### Films that contain gold, calculated surface energy and mean nearest-neighbour distance

For 10 films that contain gold, the surface energy and mean nearest-neighbour distance were calculated with PET-OMat-S. The calculations were run in UPET, and the results are collected in the table.

```
crystal            crystal structure    film  surface energy (J/m²)  mean nearest-neighbour distance (Å)
Au9HgSn2(100)                     C2  13.1 Å                    0.4                                2.827
AuGe2SbTe5(11-20)               P3m1   6.5 Å                    0.3                                2.751
InAu3(100)                      Pmmn   4.8 Å                    0.5                                2.921
Ni2AgAu(010)                    C2/m   5.5 Å                    1.2                                2.516
Ag3Au(11-20)                    R-3m   7.4 Å                    0.9                                2.857
VAu4(110)                       I4/m   4.5 Å                    1.0                                2.737
AlGaAu(110)             half-Heusler   8.6 Å                    0.9                                2.610
MgAu(110)                  CsCl type   9.2 Å                    0.8                                2.821
FeAuTe2(10-10)                 P-3m1   7.2 Å                    0.3                                2.700
Hf2Au(001)                    I4/mmm  11.7 Å                    2.3                                2.928
```

For Hf2Au(001), a mean nearest-neighbour distance of 2.928 Å is calculated, which is the largest in the table. The smallest mean nearest-neighbour distance is that of Ni2AgAu(010), 2.516 Å. When the mean nearest-neighbour distance and the surface energy are compared across the table, no consistent relation is found.